### Maximum shift of a host atom, defect formation energy and outward shift of the neighbours across point defects in crystals that contain selenium

We calculate the maximum shift of a host atom, defect formation energy and outward shift of the neighbours of 9 point defects in crystals that contain selenium with r2SCAN+rVV10, running the unnamed code, and collect the results in this table.

| crystal | crystal structure | defect | max. shift of a host atom (Å) | defect formation energy (eV) | mean outward shift of neighbours (Å) |
|---|---|---|---|---|---|
| Hf3WSe8 | Pmm2 | W-on-Hf antisite (site 3 of 3), cell of 24 atoms | 0.11 | 3.213 | −0.10 |
| PdSe2 | Pa-3 | Se vacancy, cell of 23 atoms | 0.14 | 1.205 | 0.00 |
| NbWSe4 | P-6m2 | Nb-on-W antisite, cell of 24 atoms | 0.03 | −1.161 | 0.03 |
| W2Mo2Te7Se | Pm | W vacancy (next to 2 Se, 4 Te and 2 W), cell of 23 atoms | 0.60 | 2.235 | 0.05 |
| PtSn3Se8 | P-3m1 | Se vacancy (site 4 of 4), cell of 35 atoms | 0.61 | 1.509 | 0.06 |
| LiAsSe2 | C2/m | Se-on-As antisite, cell of 32 atoms | 0.17 | 0.847 | 0.06 |
| ZrMoSe4 | P-6m2 | Zr-on-Mo antisite, cell of 24 atoms | 0.09 | −1.698 | 0.09 |
| TaMoSe4 | Cm | Se vacancy (site 1 of 4), cell of 35 atoms | 0.43 | 2.978 | 0.20 |
| MgPbTeSe | R3m | Te-on-Mg antisite, cell of 28 atoms | 0.64 | 3.436 | 0.20 |

As a rule, though not without exceptions, the defect formation energy is higher where the maximum shift of a host atom is larger. The Se vacancy in PtSn3Se8 and the W-on-Hf antisite in Hf3WSe8 run against this tendency: the Se vacancy in PtSn3Se8 has the larger maximum shift of a host atom (0.61 Å against 0.11 Å), yet its defect formation energy is lower (1.509 eV against 3.213 eV). The table's highest defect formation energy belongs to the Te-on-Mg antisite in MgPbTeSe (3.436 eV), its lowest to the Zr-on-Mo antisite in ZrMoSe4 (−1.698 eV).